The table below lists the change in volume per atom and distance to the site's neighbours of 15 hafnium-doped crystals. I calculate all values with PET-OMAD-S in UPET.

| crystal | crystal structure | defect | change in volume (%) | mean distance to neighbours (Å) |
|---|---|---|---|---|
| ZrTiC2 | R-3m | Hf-doped, cell of 28 atoms | 1.59 | 2.2571 |
| TiSi2 | Fddd | Hf-doped, cell of 36 atoms | 1.32 | 2.7197 |
| WC | WC type | Hf-doped, cell of 36 atoms | 1.07 | 2.2633 |
| Ti3Mn8Al | P3m1 | Hf-doped, cell of 36 atoms | 1.02 | 2.8039 |
| Ta2NbAl9 | Fmmm | Hf-doped, cell of 36 atoms | 0.97 | 2.8385 |
| K2NbSbO6 | Fm-3m | Hf-doped, cell of 40 atoms | 0.92 | 2.0495 |
| Pd | fcc | Hf-doped, cell of 27 atoms | 0.92 | 2.7416 |
| Au5Sn | R32 | Hf-doped, cell of 24 atoms | 0.82 | 2.9278 |
| TiNbN2 | Pmm2 | Hf-doped, cell of 32 atoms | 0.71 | 2.2148 |
| TaW | Cmmm | Hf-doped, cell of 32 atoms | 0.43 | 2.8137 |
| Zr2Ir | I4/mcm | Hf-doped, cell of 24 atoms | −0.13 | 3.2257 |
| Zr2CN | R-3m | Hf-doped, cell of 28 atoms | −0.25 | 2.2834 |
| Ba2ZrTiO6 | Fm-3m | Hf-doped, cell of 40 atoms | −0.26 | 2.0825 |
| YScInN3 | P3m1 | Hf-doped, cell of 24 atoms | −1.68 | 2.2448 |
| KLaO2 | R-3m | Hf-doped, cell of 28 atoms | −3.00 | 2.1135 |

The distance to the site's neighbours tells you little about the change in volume per atom here. The two show no clear link in this table. Of the crystals in the table, 3 contain oxygen. Their mean distance to the site's neighbours is 2.0818 Å, against 2.6112 Å for the others. Hf-doped ZrTiC2 has a change in volume per atom of 1.59 % and Hf-doped Zr2CN one of −0.25 %, although their distance to the site's neighbours is almost the same (2.2571 Å and 2.2834 Å).